Electron affinity, band gap and ionisation energy in films that contain indium

Below you find the electron affinity, band gap and ionisation energy of 6 films that contain indium. None of these values were measured. They were calculated with PBE+D3(BJ) in GPAW. Keep in mind how the structures were prepared. They were relaxed earlier with PBE.

| crystal | crystal structure | film | electron affinity (eV) | band gap (eV) | ionisation energy (eV) |
|---|---|---|---|---|---|
| InSb(110) | zinc blende | 18.8 Å | 4.24 | 0.3 | 4.504 |
| GaInAsN(11-20) | R3m | 5.6 Å | 4.43 | 0.2 | 4.595 |
| InP(110) | zinc blende | 12.6 Å | 4.20 | 1.0 | 5.198 |
| InN(110) | zinc blende | 7.1 Å | 4.62 | 0.6 | 5.257 |
| In2PN(11-20) | P3m1 | 7.8 Å | 4.61 | 0.7 | 5.269 |
| AlInP2(11-20) | R3m | 8.1 Å | 4.03 | 1.5 | 5.546 |

The ionisation energy is highest for AlInP2(11-20). Its value is 5.546 eV. The ionisation energy is lowest for InSb(110). Its value is 4.504 eV. Now compare the band gap with the ionisation energy. Crystals with a larger band gap mostly have a higher ionisation energy as well. This is a tendency, not a strict rule. Be careful with this trend. For InSb(110), the band gap is 0.3 eV and the ionisation energy is 4.504 eV. For GaInAsN(11-20), the band gap is 0.2 eV and the ionisation energy is 4.595 eV. Here the larger band gap comes with an ionisation energy that is lower. Take the 3 crystals that contain phosphorus. Their ionisation energy averages 5.338 eV. The other crystals average 4.785 eV.